## Computed mean nearest-neighbour distance and band gap for crystals of space group I2_12_12_1

The table lists the calculated mean nearest-neighbour distance and band gap of 14 crystals of space group I2_12_12_1, obtained at the LDA level with CP2K. The mean atomic mass in the table was not a result of the calculations. It followed directly from the chemical formula.

| crystal | mean atomic mass (u) | mean nearest-neighbour distance (Å) | band gap (eV) |
|---|---|---|---|
| InAgSeS | 83 | 2.50 | 0.00 |
| Zn2HgTe3 | 119 | 2.68 | 0.00 |
| Zn2HgSe3 | 95 | 2.49 | 0.00 |
| InCuAsCl | 72 | 2.39 | 0.00 |
| CdGeAsP | 73 | 2.40 | 0.35 |
| GaAgTeS | 84 | 2.43 | 0.45 |
| CdAsP | 73 | 2.41 | 0.46 |
| GaAgSeS | 72 | 2.36 | 0.51 |
| Cd2SeS | 84 | 2.54 | 0.59 |
| AlBPN | 21 | 1.79 | 0.70 |
| AlGaSbAs | 73 | 2.49 | 0.71 |
| MgSnAsP | 62 | 2.53 | 0.99 |
| GeSeS | 61 | 2.26 | 1.43 |
| PNO | 20 | 1.57 | 5.07 |

Crystals with a higher mean atomic mass mostly had a smaller band gap. The tendency did not hold for Cd2SeS and InCuAsCl. Although Cd2SeS had the higher mean atomic mass, 84 u against 72 u, its band gap was larger (0.59 eV against 0.00 eV).